Films with (110) faces: ionisation energy and electron affinity

The table holds calculated ionisation energy and electron affinity for 7 films with (110) faces. All runs used RPBE in GPAW. The geometries come from an earlier relaxation with PBE.

| crystal | crystal structure | film | ionisation energy (eV) | electron affinity (eV) |
|---|---|---|---|---|
| CsKF2(110) | P4/mmm | 8.8 Å | 5.1 | 0.852 |
| SiC(110) | zinc blende | 6.2 Å, H-capped | 5.0 | 2.439 |
| SiSn(110) | zinc blende | 6.4 Å, H-capped | 4.6 | 3.056 |
| Ga2AsP(110) | Pmc2_1 | 6.9 Å | 5.0 | 3.533 |
| SnPbTe2(110) | P4/mmm | 16.2 Å | 4.1 | 3.692 |
| Si(110) | Ia-3 | 14.1 Å, H-capped | 4.2 | 4.215 |
| BN(110) | zinc blende | 3.8 Å | 6.1 | 5.573 |

The electron affinity does not follow the ionisation energy in any clear way here. BN(110) has the highest ionisation energy here (6.1 eV), while SnPbTe2(110) has the lowest (4.1 eV).